## Computed layer spacing, density of states near the Fermi level, energy above the bulk and mean nearest-neighbour distance across sheets that contain sulfur

We report the layer spacing, density of states near the Fermi level, energy above the bulk and mean nearest-neighbour distance of 6 sheets that contain sulfur, calculated at the PBE+D3(BJ) level with VASP.

```
crystal        form  layer spacing (Å)  DOS within 0.2 eV of the Fermi level (states/eV per atom)  energy above the bulk (J/m²)  mean nearest-neighbour distance (Å)
LuTaSe2S2  2 layers               5.85                                                       0.12                          0.47                               2.5254
ReWTe2S2   2 layers               6.88                                                       0.43                          0.57                               2.4905
ReMo2S6    2 layers               5.99                                                       0.51                          0.60                               2.3859
ReTeS      4 layers               6.59                                                       0.80                          0.71                               2.5022
Pt2Te2SeS  3 layers               9.78                                                       0.30                          0.86                               2.5758
Ta4SeS     2 layers               9.29                                                       0.56                          1.14                               2.6501
```

The energy above the bulk ranges from 0.47 J/m² for LuTaSe2S2 to 1.14 J/m² for Ta4SeS. The layer spacing and the energy above the bulk broadly rise together: where the layer spacing is larger, the energy above the bulk is mostly higher. Compare ReWTe2S2 and ReMo2S6: the layer spacing is larger for ReWTe2S2 (6.88 Å against 5.99 Å), while the energy above the bulk of ReWTe2S2 is lower (0.57 J/m² against 0.60 J/m²).